### Crystals of two elements: computed density and volume per atom

The table lists density and volume per atom for 9 crystals of two elements, calculated at the PBE level with VASP. The formula alone fixes the mean atomic mass, so this column is not a computed result.

| crystal | density (g/cm³) | mean atomic mass (u) | volume per atom (Å³) |
|---|---|---|---|
| Zr2C (C2/m) | 6.2 | 64.82 | 17.3 |
| ZrP3 (Cu3Au type) | 4.7 | 46.04 | 16.1 |
| BeI (zinc blende) | 4.1 | 67.96 | 27.4 |
| ZnS (P6_3/mmc) | 3.9 | 48.72 | 20.5 |
| KI3 (P6_3/mmc) | 3.9 | 104.95 | 44.5 |
| Si3Br2 (P4/mbm) | 3.3 | 48.81 | 24.4 |
| Al3Cl (Cu3Au type) | 2.4 | 29.10 | 20.5 |
| Be4Se (P-4m2) | 2.0 | 23.00 | 19.3 |
| C3N4 (P-6m2) | 2.0 | 13.15 | 11.1 |

The volume per atom ranges from 11.1 Å³ for C3N4 to 44.5 Å³ for KI3. Where the mean atomic mass is higher, the volume per atom is mostly larger too.

Compare Zr2C with Al3Cl: the mean atomic mass is 64.82 u against 29.10 u, while the volume per atom is 17.3 Å³ against 20.5 Å³, so the volume per atom of Zr2C is smaller despite its higher mean atomic mass. The same deviation occurs for ZrP3 and Be4Se. With a mean atomic mass of 46.04 u against 23.00 u, ZrP3 has the higher mean atomic mass, while its volume per atom (16.1 Å³) is smaller than that of Be4Se (19.3 Å³).